Worked example: density of states near the Fermi level, distance to the site's neighbours and change in volume per atom of point defects in crystals that contain titanium

We start from a table of 9 point defects in crystals that contain titanium. For each one it gives the density of states near the Fermi level, distance to the site's neighbours and change in volume per atom, as calculated with r2SCAN+D3(BJ)-ATM in the unnamed plane-wave code.

| crystal | crystal structure | defect | DOS within 0.4 eV of the Fermi level (states/eV per atom) | mean distance to neighbours (Å) | change in volume (%) |
|---|---|---|---|---|---|
| Ti2GaC | P6_3/mmc | N-doped, cell of 32 atoms | 0.347 | 2.09 | -0.68 |
| Ti2Pd | I4/mmm | 20% Pt | 0.668 | 2.72 | -0.10 |
| TiAu2 | I4/mmm | Zn-doped, cell of 27 atoms | 0.523 | 2.80 | -0.45 |
| TiB2 | P6/mmm | Sc-doped, cell of 24 atoms | 0.121 | 2.41 | 1.97 |
| TiN | rock salt | Ba-doped, cell of 54 atoms | 0.397 | 2.40 | 4.08 |
| ScTi3N4 | R-3m | 8.33% Nb | 0.351 | 2.17 | 0.89 |
| TiSe2 | CdI2 type | Cd-doped, cell of 27 atoms | 0.291 | 2.73 | 0.87 |
| Ti2N | I4_1/amd | 25% V | 0.526 | 1.99 | -3.75 |
| Ti5C2N3 | C2/m | P-doped, cell of 30 atoms | 0.338 | 2.30 | 3.49 |

The largest distance to the site's neighbours in the table is that of Zn-doped TiAu2, at 2.80 Å. At the other end stands Ti2N with 25% V, with 1.99 Å. In this table, the change in volume per atom and the distance to the site's neighbours show no clear relation. A mean distance to the site's neighbours of 2.21 Å is found for the 4 crystals that contain nitrogen, and one of 2.55 Å for the rest.